## A look at minimum direct gap and ionisation energy in films that contain bromine

Collected below are 6 films that contain bromine and their minimum direct gap and ionisation energy, each value the result of a PBE calculation in GPAW 26.7.0 with local orbitals.

| crystal | crystal structure | film | minimum direct gap (eV) | ionisation energy (eV) |
|---|---|---|---|---|
| Li3AgBrCl3(100) | I4mm | 7.8 Å | 3.276 | 5.7 |
| AgBr(001) | rock salt | 5.8 Å | 2.027 | 5.7 |
| Mg2PBr(11-20) | R3m | 16.9 Å | 0.788 | 5.1 |
| K2BrCl(110) | P4/mmm | 9.8 Å | 4.479 | 6.0 |
| K2SiBrF5(110) | – | 12 Å, Br at the surface | 1.447 | 4.1 |
| Ca2BrF3(111) | – | 13 Å, Br at the surface | 4.263 | 7.6 |

By and large, the higher the ionisation energy, the larger the minimum direct gap. Not every pair fits. With an ionisation energy of 5.1 eV, Mg2PBr(11-20) is ahead of K2SiBrF5(110) at 4.1 eV, but its minimum direct gap of 0.788 eV is smaller than the 1.447 eV of K2SiBrF5(110). K2BrCl(110) tops the list for minimum direct gap with 4.479 eV, while Mg2PBr(11-20) comes last with 0.788 eV.